The following table presents calculated values of the maximum shift of a host atom and outward shift of the neighbours for 11 hafnium vacancies in crystals that contain nitrogen. The calculations were performed in VASP 6.6.1 with PBEsol.

| crystal | crystal structure | defect | max. shift of a host atom (Å) | mean outward shift of neighbours (Å) |
|---|---|---|---|---|
| HfN | rock salt | Hf vacancy, cell of 53 atoms | 0.07 | 0.07 |
| Zr3HfCN3 | R3m | Hf vacancy, cell of 31 atoms | 0.13 | 0.12 |
| ZrHf2TiN4 | R3m | Hf vacancy (site 1 of 2), cell of 31 atoms | 0.11 | 0.08 |
| ZrHfN2O | Cm | Hf vacancy (site 1 of 3), cell of 29 atoms | 0.84 | 0.23 |
| Zr2Hf3CN4 | Cm | Hf vacancy (site 2 of 3), cell of 29 atoms | 0.15 | 0.11 |
| ZrHfTiN3 | P3m1 | Hf vacancy, cell of 23 atoms | 0.12 | 0.09 |
| HfNb3N4 | P-6m2 | Hf vacancy, cell of 31 atoms | 0.05 | 0.04 |
| HfTi2CN2 | Imm2 | Hf vacancy, cell of 29 atoms | 0.13 | 0.05 |
| HfTi2N3 | P-3m1 | Hf vacancy, cell of 47 atoms | 0.09 | 0.06 |
| HfTi3N4 | Pmmm | Hf vacancy, cell of 31 atoms | 0.10 | 0.02 |
| Hf3CN2 | P-3m1 | Hf vacancy (next to 6 N), cell of 23 atoms | 0.10 | 0.10 |

In most cases, a larger outward shift of the neighbours is accompanied by a larger maximum shift of a host atom. The tendency does not hold for the Hf vacancy in Hf3CN2 and the Hf vacancy in HfTi2CN2. The outward shift of the neighbours is 0.10 Å for the Hf vacancy in Hf3CN2 and 0.05 Å for the Hf vacancy in HfTi2CN2, but the maximum shift of a host atom of the Hf vacancy in Hf3CN2, 0.10 Å, is smaller than the 0.13 Å of the Hf vacancy in HfTi2CN2. The same irregularity appears for the Hf vacancy in HfN relative to the Hf vacancy in HfTi3N4. Here the Hf vacancy in HfN has the larger outward shift of the neighbours of the two, with 0.07 Å against 0.02 Å, and yet its maximum shift of a host atom is smaller, amounting to 0.07 Å as against 0.10 Å for the Hf vacancy in HfTi3N4. The largest outward shift of the neighbours in the table belongs to the Hf vacancy in ZrHfN2O, at 0.23 Å, while the smallest is that of the Hf vacancy in HfTi3N4, at 0.02 Å. The 5 crystals that contain zirconium have a mean outward shift of the neighbours of 0.13 Å, against 0.06 Å for the remaining crystals.